This memo covers 8 crystals that contain silver. For each one the table gives the transverse speed of sound and linear thermal expansion coefficient at 300 K, calculated with PBEsol in VASP.

```
crystal             transverse speed of sound (km/s)  linear thermal expansion at 300 K (×10⁻⁶/K)
NaAg3Cl4 (Pm-3m)                               1.485                                         31.0
BaAgSb (P6_3/mmc)                              2.054                                         14.1
AlAg (NiAs type)                               2.104                                         18.0
Ag2BrCl (P4/mmm)                               1.215                                         29.7
Cs2InAgBr6 (Fm-3m)                             1.488                                         26.0
Ag2H (CdI2 type)                               1.479                                         27.7
Sc4AgRh3 (Im-3m)                               2.176                                         10.6
Sc4Cu3Ag (Im-3m)                               2.634                                         14.0
```

No crystal in the table exceeds NaAg3Cl4 in linear thermal expansion coefficient at 300 K (31.0 ×10⁻⁶/K), and none falls below Sc4AgRh3 (10.6 ×10⁻⁶/K). The data show an inverse link between linear thermal expansion coefficient at 300 K and transverse speed of sound, although some crystals may not follow it. Not every crystal fits. Compared with Ag2BrCl, NaAg3Cl4 has a larger linear thermal expansion coefficient at 300 K (31.0 ×10⁻⁶/K versus 29.7 ×10⁻⁶/K) but a higher transverse speed of sound (1.485 km/s versus 1.215 km/s). BaAgSb and Sc4Cu3Ag differ little in linear thermal expansion coefficient at 300 K (14.1 ×10⁻⁶/K versus 14.0 ×10⁻⁶/K) and clearly in transverse speed of sound (2.054 km/s versus 2.634 km/s).